The table below lists the maximum shift of a host atom and outward shift of the neighbours of 8 point defects in crystals that contain oxygen. All values were calculated with rigid-ion Morse in LAMMPS 22 Jul 2025.

```
crystal  crystal structure                                                                         defect  max. shift of a host atom (Å)  mean outward shift of neighbours (Å)
SnSiO4                Cmmm   Sn-on-Si antisite, +0.8% biaxial strain in the (001) plane, cell of 24 atoms                           0.14                                 0.132
MgZn4O5                I-4                                            Mg-on-Zn antisite, cell of 30 atoms                           0.02                                 0.024
MgZn2O3                 Cm                              Mg-on-Zn antisite (site 3 of 4), cell of 36 atoms                           0.03                                 0.023
MgZnO2              P4/mmm  Mg-on-Zn antisite, −0.75% biaxial strain in the (001) plane, cell of 32 atoms                           0.01                                 0.015
Si3GeO8               Cmmm                                            Si-on-Ge antisite, cell of 48 atoms                           0.04                                -0.041
GeSnO4                Pnc2                                            Ge-on-Sn antisite, cell of 24 atoms                           0.16                                -0.101
ScAlO3                 R3c                                            Al-on-Sc antisite, cell of 40 atoms                           0.15                                -0.111
Zr3TiO8              I-42m                              Ti-on-Zr antisite (4-fold site), cell of 24 atoms                           0.33                                -0.219
```

Crystals with a larger maximum shift of a host atom mostly have a smaller outward shift of the neighbours. Here is one case that does not fit: the maximum shift of a host atom is 0.14 Å for the Sn-on-Si antisite in SnSiO4 and 0.01 Å for the Mg-on-Zn antisite in MgZnO2, while the outward shift of the neighbours is 0.132 Å for the Sn-on-Si antisite in SnSiO4 and 0.015 Å for the Mg-on-Zn antisite in MgZnO2, so the Sn-on-Si antisite in SnSiO4 has the larger outward shift of the neighbours of the two. Of all the crystals in the table, the Sn-on-Si antisite in SnSiO4 has the largest outward shift of the neighbours, 0.132 Å, and the Ti-on-Zr antisite in Zr3TiO8 has the smallest, -0.219 Å.